Crystals that contain oxygen: bulk modulus, elastic constant C11 and Young's modulus

We calculated bulk modulus, elastic constant C11 and Young's modulus for 10 crystals that contain oxygen. The runs used AM05+U in VASP. Results are in the table.

\begin{tabular}{lrrrr}
\hline
crystal & structure & bulk modulus (GPa) & C11 (GPa) & Young's modulus (GPa) \\
\hline
SiO2 & P4\_2/mnm & 291 & 422 & 512.51 \\
CaTiO3 & cubic perovskite & 181 & 355 & 271.95 \\
SrTiO3 & cubic perovskite & 177 & 337 & 282.58 \\
GeO2 & P4\_2/mnm & 235 & 293 & 330.90 \\
TiO2 & P4\_2/mnm & 216 & 270 & 280.58 \\
ZrO2 & P4\_2/mnm & 207 & 251 & 247.72 \\
SnO2 & P4\_2/mnm & 195 & 234 & 233.89 \\
ScGaCu2O4 & P-3m1 & 147 & 212 & 129.10 \\
Sr3NiO4 & Pm-3m & 99 & 198 & 153.01 \\
GaInCu2O4 & P-3m1 & 140 & 184 & 112.24 \\
\hline
\end{tabular}

The bulk modulus of SiO2 is the highest in the set (291 GPa). The bulk modulus of Sr3NiO4 is the lowest (99 GPa). Crystals with a higher bulk modulus mostly have a higher Young's modulus as well.

ZrO2 and SrTiO3 go against this. ZrO2 has the higher bulk modulus (207 GPa against 177 GPa), yet its Young's modulus is lower: 247.72 GPa against 282.58 GPa. SiO2 291 GPa, GeO2 235 GPa, SnO2 195 GPa: one element steps down its group, and the bulk modulus goes down at every step.